# Computed values of density, mean nearest-neighbour distance, maximum zone-centre phonon frequency without LO shift and minimum optical phonon frequency for crystals that contain boron

Listed below are 9 crystals that contain boron with their density, mean nearest-neighbour distance, maximum zone-centre phonon frequency without LO shift and minimum optical phonon frequency, as computed with PET-OMat-S in UPET.

| crystal | density (g/cm³) | mean nearest-neighbour distance (Å) | max. phonon at Γ, no LO shift (cm⁻¹) | min. optical phonon at Γ (cm⁻¹) |
|---|---|---|---|---|
| B3P2N (Imm2) | 3.10 | 1.726 | 963.16 | 303.1 |
| CoPdB2 (Pmn2_1) | 8.46 | 1.991 | 683.62 | 132.0 |
| Al2InB5N8 (I-4m2) | 4.19 | 1.661 | 1011.44 | 102.3 |
| Hf6TaB7 (C2/m) | 11.43 | 2.375 | 569.78 | 84.9 |
| InB4Sb5 (Cm) | 6.04 | 2.349 | 549.69 | 43.3 |
| InB2PN2 (P3m1) | 4.81 | 1.673 | 1176.77 | -48.6 |
| Sc2BN3 (P6_3mc) | 3.29 | 1.834 | 1215.55 | -294.1 |
| ScGaBN3 (P-3m1) | 4.22 | 1.830 | 934.47 | -344.3 |
| Sc2InBN4 (Cmmm) | 5.18 | 2.042 | 680.09 | -620.0 |

In general, the mean nearest-neighbour distance is smaller where the maximum zone-centre phonon frequency without LO shift is higher. Although Sc2BN3 has a higher maximum zone-centre phonon frequency without LO shift than B3P2N (1215.55 cm⁻¹ and 963.16 cm⁻¹), its mean nearest-neighbour distance of 1.834 Å is larger than the 1.726 Å of B3P2N. Hf6TaB7 has the largest mean nearest-neighbour distance in the table, 2.375 Å. The smallest value, 1.661 Å, belongs to Al2InB5N8. Imaginary phonon frequencies are listed in the table as negative numbers. Their presence shows that the structure, as given, is not stable.